**Computed work function and density of states near the Fermi level across films that contain ruthenium**

Below are 8 films that contain ruthenium with their work function and density of states near the Fermi level. All values were calculated with PBE using GPAW 26.7.0.

```json
[
  {"crystal": "Cu2Ru(001)", "crystal structure": "I4/mmm", "film": "17.5 Å", "work function (eV)": 4.7, "DOS within 0.2 eV of the Fermi level (states/eV per atom)": 0.9},
  {"crystal": "NiRu(10-10)", "crystal structure": "R-3m", "film": "5.3 Å", "work function (eV)": 4.7, "DOS within 0.2 eV of the Fermi level (states/eV per atom)": 2.0},
  {"crystal": "TiAlNiRu(110)", "crystal structure": "P4mm", "film": "8.7 Å", "work function (eV)": 4.5, "DOS within 0.2 eV of the Fermi level (states/eV per atom)": 0.5},
  {"crystal": "Ta2RuRe(110)", "crystal structure": "Heusler", "film": "6.8 Å", "work function (eV)": 4.7, "DOS within 0.2 eV of the Fermi level (states/eV per atom)": 0.8},
  {"crystal": "NiPtRu2(110)", "crystal structure": "P4mm", "film": "5.7 Å", "work function (eV)": 5.0, "DOS within 0.2 eV of the Fermi level (states/eV per atom)": 1.3},
  {"crystal": "TaAlRu2(110)", "crystal structure": "–", "film": "8 Å, Ta at the surface", "work function (eV)": 4.9, "DOS within 0.2 eV of the Fermi level (states/eV per atom)": 0.8},
  {"crystal": "Ru2SbP(010)", "crystal structure": "Pmn2_1", "film": "19.4 Å", "work function (eV)": 4.3, "DOS within 0.2 eV of the Fermi level (states/eV per atom)": 0.7},
  {"crystal": "Al4CuRu(100)", "crystal structure": "I422", "film": "6.0 Å", "work function (eV)": 4.3, "DOS within 0.2 eV of the Fermi level (states/eV per atom)": 0.7}
]
```

Values of density of states near the Fermi level range from 0.5 states/eV per atom for TiAlNiRu(110) to 2.0 states/eV per atom for NiRu(10-10). The work function and the density of states near the Fermi level broadly move together: crystals with a larger work function generally have a higher density of states near the Fermi level. Compare TaAlRu2(110) with NiRu(10-10): the work function is 4.9 eV against 4.7 eV, so larger for TaAlRu2(110), while the density of states near the Fermi level of TaAlRu2(110) is lower, 0.8 states/eV per atom against 2.0 states/eV per atom. Crystals that contain nickel (3 in the table) average 1.3 states/eV per atom in density of states near the Fermi level, and the rest 0.8 states/eV per atom.